### Films with (110) faces, calculated work function and density of states near the Fermi level

Calculations with LDA in GPAW gave the work function and density of states near the Fermi level of 12 films with (110) faces, which are listed here. All structures were relaxed with r2SCAN before these calculations.

| crystal | crystal structure | film | work function (eV) | DOS within 0.2 eV of the Fermi level (states/eV per atom) |
|---|---|---|---|---|
| V2In(110) | I4/mmm | 8.9 Å | 4.75 | 1.126 |
| ScS(110) | rock salt | 3.6 Å | 3.37 | 1.056 |
| Cr2In(110) | I4/mmm | 10.6 Å | 4.85 | 1.035 |
| TiAlCu2(110) | Heusler | 8.4 Å | 4.76 | 0.647 |
| NiIrSiGe(110) | Pmm2 | 4.5 Å | 5.19 | 0.641 |
| Al3Ru2(110) | I4/mmm | 8.7 Å | 4.84 | 0.517 |
| YPt2Ge2(110) | P4/nmm | 8.4 Å | 4.49 | 0.405 |
| TaC(110) | zinc blende | 17.0 Å | 4.39 | 0.388 |
| LiAg(110) | CsCl type | 8.9 Å | 3.60 | 0.314 |
| ScH2(110) | fluorite | 8.4 Å | 2.56 | 0.297 |
| ZrTiCN(110) | P4/mmm | 9.0 Å | 3.50 | 0.275 |
| NiPdSi2(110) | Pmm2 | 11.4 Å | 5.00 | 0.244 |

Within this set, the work function does not follow the density of states near the Fermi level in any clear way. NiIrSiGe(110) shows the largest work function, 5.19 eV, while ScH2(110) shows the smallest work function, 2.56 eV.